### Table of mean nearest-neighbour distance and band gap for films that contain oxygen

This data set lists the mean nearest-neighbour distance and band gap of 7 films that contain oxygen. All values were calculated with PBEsol in the unnamed plane-wave code.

| crystal | crystal structure | film | mean nearest-neighbour distance (Å) | band gap (eV) |
|---|---|---|---|---|
| ThZrTiO6(010) | Cm | 3.9 Å | 1.9168 | 3.7 |
| RbReO4(001) | I4_1/a | 6.5 Å | 1.9264 | 4.4 |
| IrO2(101) | rutile | 10.3 Å | 1.9283 | 0.0 |
| Mg2ZnCdO4(11-20) | P3m1 | 8.3 Å | 1.9544 | 1.5 |
| SnO2(101) | rutile | 5.3 Å | 2.0025 | 1.0 |
| AmRbO2F2(11-20) | R-3m | 4.2 Å | 2.1378 | 0.2 |
| Ca2CuCl2O2(100) | I4/mmm | 3.8 Å | 2.2480 | 0.0 |

Of the crystals listed, ThZrTiO6(010) has the smallest mean nearest-neighbour distance (1.9168 Å) and Ca2CuCl2O2(100) the largest (2.2480 Å). There is a broad tendency for a larger mean nearest-neighbour distance to go with a smaller band gap. SnO2(101) and IrO2(101) go against this tendency. The mean nearest-neighbour distance of SnO2(101) is larger (2.0025 Å compared with 1.9283 Å), but its band gap, at 1.0 eV, is larger than the 0.0 eV of IrO2(101). For ThZrTiO6(010) and IrO2(101), the mean nearest-neighbour distance is much the same, 1.9168 Å as against 1.9283 Å. The band gap is not: 3.7 eV for ThZrTiO6(010) and 0.0 eV for IrO2(101).